### Maximum shift of a host atom, defect formation energy and outward shift of the neighbours for a set of point defects in crystals that contain germanium

For this exercise we took 9 point defects in crystals that contain germanium and calculated their maximum shift of a host atom, defect formation energy and outward shift of the neighbours with SevenNet-0, using SevenNet. The results are in the table.

```
crystal    crystal structure                                               defect  max. shift of a host atom (Å)  defect formation energy (eV)  mean outward shift of neighbours (Å)
Si3Ge3Sn2                 Pm    Ge-on-Sn antisite (site 1 of 2), cell of 32 atoms                           0.13                        -0.307                                -0.127
Si3Ge                    R3m                  Si-on-Ge antisite, cell of 28 atoms                           0.05                        -0.008                                -0.049
Ge9Sn                    R3m    Sn-on-Ge antisite (site 3 of 9), cell of 30 atoms                           0.13                         0.185                                 0.122
GeSn5N8                F-43m  N vacancy (next to 1 Ge and 3 Sn), cell of 27 atoms                           0.10                         0.818                                 0.011
Si3GeSnC3               P3m1    Ge-on-Si antisite (site 3 of 3), cell of 32 atoms                           0.09                         1.066                                 0.059
Si5GeN8                   Pm            N vacancy (site 3 of 8), cell of 27 atoms                           0.38                         4.046                                -0.146
ZrHfGe2O8               P422                          O vacancy, cell of 23 atoms                           0.39                         4.215                                -0.390
Mg2GeO4                 Imma            O vacancy (site 4 of 4), cell of 27 atoms                           0.20                         4.579                                -0.195
ZnCdGe2O6                 R3           Ge vacancy (site 1 of 2), cell of 39 atoms                           0.52                         9.209                                 0.291
```

The maximum shift of a host atom and the defect formation energy tended to move together. Crystals whose maximum shift of a host atom was larger mostly had a defect formation energy that was higher. The trend breaks for the Ge-on-Sn antisite in Si3Ge3Sn2 and the Ge-on-Si antisite in Si3GeSnC3. Although the maximum shift of a host atom of the Ge-on-Sn antisite in Si3Ge3Sn2 is larger (0.13 Å, compared with 0.09 Å for the Ge-on-Si antisite in Si3GeSnC3), the defect formation energy of the Ge-on-Sn antisite in Si3Ge3Sn2 is lower (-0.307 eV, compared with 1.066 eV). Of all the crystals, the Ge vacancy in ZnCdGe2O6 had the largest maximum shift of a host atom (0.52 Å), while the Si-on-Ge antisite in Si3Ge had the smallest (0.05 Å). Averaged over the 3 crystals that contain oxygen, the maximum shift of a host atom was 0.37 Å. Averaged over the others, it was 0.15 Å. The defects we considered were neutral. Their energies referred to atoms exchanged with the pure elements.